In the table, 14 crystals that contain arsenic are listed together with their minimum optical phonon frequency, maximum zone-centre phonon frequency without LO shift and mean nearest-neighbour distance, obtained from PET-MAD-S 1.6 calculations performed in UPET 0.3.1.

```
crystal,structure,min. optical phonon at Γ (cm⁻¹),"max. phonon at Γ, no LO shift (cm⁻¹)",mean nearest-neighbour distance (Å)
LaPt2GeAs,Pmm2,-53.5,216.84,2.67
K2LiAs,P6_3/mmc,55.4,272.52,3.11
In5As3P2,Imm2,45.3,315.11,2.59
RbCd2AsS,I-4m2,32.8,315.81,2.67
In7AsP6,Cm,50.3,329.47,2.56
TaNb3As2P2,Pmm2,72.4,347.76,2.57
Al2In2SbAs3,Pm,52.7,350.77,2.54
TaNbAsP,Pc,110.1,355.80,2.56
ZnGeAsP,R3m,73.4,373.96,2.34
Li2CuAs,Heusler,-56.1,391.44,2.59
Al4As3P,Amm2,75.9,394.69,2.42
Al2AsP,Cm,83.2,422.76,2.40
AlIn4SbAs5P,Cm,35.2,433.06,2.55
BeAgAs,P6_3/mmc,-61.1,581.70,2.46
```

An inverse relation between mean nearest-neighbour distance and maximum zone-centre phonon frequency without LO shift is observed: a larger mean nearest-neighbour distance mostly goes with a lower maximum zone-centre phonon frequency without LO shift. A counterexample is AlIn4SbAs5P, whose mean nearest-neighbour distance (2.55 Å) is larger than that of ZnGeAsP (2.34 Å) but whose maximum zone-centre phonon frequency without LO shift (433.06 cm⁻¹) is higher than the value for ZnGeAsP (373.96 cm⁻¹). The smallest mean nearest-neighbour distance was calculated for ZnGeAsP, 2.34 Å, whereas K2LiAs reaches the largest mean nearest-neighbour distance in the set, 3.11 Å. In the table of phonon frequencies, negative values denote imaginary frequencies. Their presence indicates that the structure is not stable in this form.